Table of maximum atomic spin moment and work function for films that contain molybdenum

The table lists maximum atomic spin moment and work function for 6 films that contain molybdenum, calculated at the PBE level with Quantum ESPRESSO 7.5.

| crystal | crystal structure | film | max. spin moment of an atom (μB) | work function (eV) |
|---|---|---|---|---|
| FeMo2As3(001) | – | 10 Å, Fe at the surface | 2.31 | 3.97 |
| CrMoSiGe(001) | P2_1 | 14.5 Å | 1.94 | 4.20 |
| FeMo(110) | – | 9 Å, Fe at the surface | 2.66 | 4.29 |
| Fe2MoB4(001) | Immm | 12.6 Å | 1.71 | 4.50 |
| MoO2(100) | P4_2/mnm | 11.7 Å | 1.07 | 4.67 |
| NiMoSi(110) | half-Heusler | 7.9 Å | 0.59 | 4.69 |

Where the work function is larger, the maximum atomic spin moment is mostly smaller. FeMo(110) and FeMo2As3(001) go against this tendency: FeMo(110) has the larger work function (4.29 eV against 3.97 eV), yet its maximum atomic spin moment is larger (2.66 μB against 2.31 μB). The 3 crystals that contain iron have a mean work function of 4.25 eV, the others one of 4.52 eV.